For 11 crystals that contain oxygen, we calculated the bulk modulus, volume per atom and elastic constant C33 with MACE-MPA-0, running MACE 0.3.16. Here is what came out.

| crystal | bulk modulus (GPa) | volume per atom (Å³) | C33 (GPa) |
|---|---|---|---|
| Ta3NbO8 (P4/mmm) | 301.4 | 10.6 | 489.73 |
| Hf3Nb2O10 (I4/mmm) | 269.6 | 10.8 | 542.09 |
| HfTa3C2O2 (P3m1) | 220.5 | 11.6 | 288.59 |
| Sr2ZrTaO6 (P4/mmm) | 162.9 | 14.1 | 314.22 |
| MoTe3O12 (P4/mmm) | 152.3 | 14.0 | 428.73 |
| Ba2ZrNbO6 (P4/mmm) | 151.4 | 14.9 | 279.11 |
| Ca2LaRuO6 (R-3) | 117.6 | 14.3 | 164.33 |
| ZnCdO2 (P-6m2) | 116.9 | 14.2 | 150.01 |
| SrCuO2 (P4/mmm) | 109.3 | 13.6 | 166.97 |
| SrCdO2 (P4/mmm) | 98.4 | 15.6 | 183.85 |
| ScSiO (R-3m) | 69.1 | 14.9 | 118.49 |

- Where the bulk modulus is higher, the elastic constant C33 is usually higher too.
- HfTa3C2O2 and MoTe3O12 go against this. The bulk modulus of HfTa3C2O2 is higher (220.5 GPa versus 152.3 GPa), but its elastic constant C33, 288.59 GPa, is lower than the 428.73 GPa of MoTe3O12.
- The bulk modulus ranges from 69.1 GPa for ScSiO up to 301.4 GPa for Ta3NbO8.